### Calculated volume per atom and density of crystals of four elements

The volume per atom and density of 11 crystals of four elements were computed with PBEsol in ABINIT. The table collects the results. The mean atomic mass needs no calculation. It follows from the formula.

```
crystal    structure  mean atomic mass (u)  volume per atom (Å³)  density (g/cm³)
Ba2ZnWO6       Fm-3m                    62                  13.2            7.793
Zr2SnPbO6     P4/mmm                    60                  14.1            7.102
Sr2ZnWO6       Fm-3m                    52                  12.4            6.982
ZrHfTi2O8        I-4                    41                  10.5            6.501
YScInN3         I4mm                    48                  12.8            6.296
SiGeSn2O8         Pm                    39                  10.4            6.217
ScGa2InO6         R3                    40                  10.9            6.031
AlInCu2O4       P2/m                    42                  11.7            5.900
Ca2TiSnO6     P4/mmm                    34                  12.2            4.662
MgZnAl4O8      F-43m                    23                   9.5            4.086
Mg4SiGeO8      F-43m                    23                   9.7            3.968
```

Of all entries, Ba2ZnWO6 has the highest density (7.793 g/cm³). Mg4SiGeO8 has the lowest (3.968 g/cm³). Crystals with a higher density mostly have a higher mean atomic mass as well. For SiGeSn2O8 and AlInCu2O4 the order is not as expected. SiGeSn2O8 has a higher density (6.217 g/cm³ against 5.900 g/cm³) and a lower mean atomic mass (39 u against 42 u). The atoms of AlInCu2O4 occupy more space than those of SiGeSn2O8 (11.7 Å³ and 10.4 Å³). This explains why AlInCu2O4 is the less dense crystal even though its atoms are heavier.